Calculated values of maximum zone-centre phonon frequency without LO shift, mean nearest-neighbour distance and density are given for 9 crystals of space group P4/mmm. The calculations used MACE-MPA-0 in MACE.

| crystal | max. phonon at Γ, no LO shift (cm⁻¹) | mean nearest-neighbour distance (Å) | density (g/cm³) |
|---|---|---|---|
| Ca2NbSbO6 | 569.1 | 2.201 | 4.60 |
| Sr2LaNbO6 | 741.2 | 2.279 | 5.05 |
| Sr2NbBiSe6 | 213.9 | 2.822 | 5.12 |
| La2ScFeO6 | 664.3 | 2.137 | 6.14 |
| Zn2AlNi3 | 300.2 | 2.498 | 7.63 |
| CaHf2PbO6 | 812.4 | 2.234 | 8.26 |
| Ti4Ag3Ir | 218.4 | 2.750 | 8.68 |
| ZrTaPb2O6 | 600.4 | 2.224 | 9.11 |
| Co2AgMo | 226.6 | 2.623 | 9.89 |

The highest maximum zone-centre phonon frequency without LO shift belongs to CaHf2PbO6 and the lowest maximum zone-centre phonon frequency without LO shift to Sr2NbBiSe6. The mean nearest-neighbour distance and the maximum zone-centre phonon frequency without LO shift broadly run in opposite directions: crystals with a larger mean nearest-neighbour distance generally have a lower maximum zone-centre phonon frequency without LO shift. Sr2LaNbO6 and Ca2NbSbO6 run against this: Sr2LaNbO6 has the larger mean nearest-neighbour distance (2.279 Å against 2.201 Å), yet its maximum zone-centre phonon frequency without LO shift is higher, 741.2 cm⁻¹ against 569.1 cm⁻¹. Crystals that contain oxygen (5 in the table) average 677.5 cm⁻¹ in maximum zone-centre phonon frequency without LO shift, and the rest 239.8 cm⁻¹.